For 10 crystals that contain aluminium, the effective electron mass and band gap given in the table were obtained from SCAN calculations performed with VASP. Structural relaxation preceded these calculations and was done with r2SCAN. Unlike the other columns, the mean atomic mass was obtained from the formula rather than from the calculations.

```
crystal             electron mass (mₑ)  band gap (eV)  mean atomic mass (u)
YSc2AlN4 (C2/m)                    0.3            0.8                  32.7
AlInO3 (R-3c)                      0.3            2.7                  38.0
AlGaCu2Se2S2 (C2)                  0.2            1.3                  55.7
AlGaCu2Te2Se2 (C2)                 0.1            0.7                  79.6
AlB5O (C2/m)                       0.4            0.9                  13.9
MgAl2SnO6 (R32)                    0.4            2.2                  29.3
AlBN2 (Cm)                         0.7            2.7                  16.5
AlInB2P4 (Amm2)                    0.5            0.7                  35.9
ScAlN2 (Cm)                        1.1            3.6                  25.0
LaMgAlO4 (Aem2)                    0.5            3.1                  36.3
```

A lower mean atomic mass is mostly found in crystals whose effective electron mass is larger. This trend does not hold for every pair, however. Of AlInB2P4 and AlB5O, AlInB2P4 has the larger effective electron mass (0.5 mₑ against 0.4 mₑ), yet its mean atomic mass (35.9 u) is higher than that of AlB5O (13.9 u). Of all entries, ScAlN2 shows the largest effective electron mass, 1.1 mₑ, and AlGaCu2Te2Se2 the smallest, 0.1 mₑ. Averaged over the 3 crystals that contain nitrogen, the effective electron mass is 0.7 mₑ, compared with 0.3 mₑ for the others.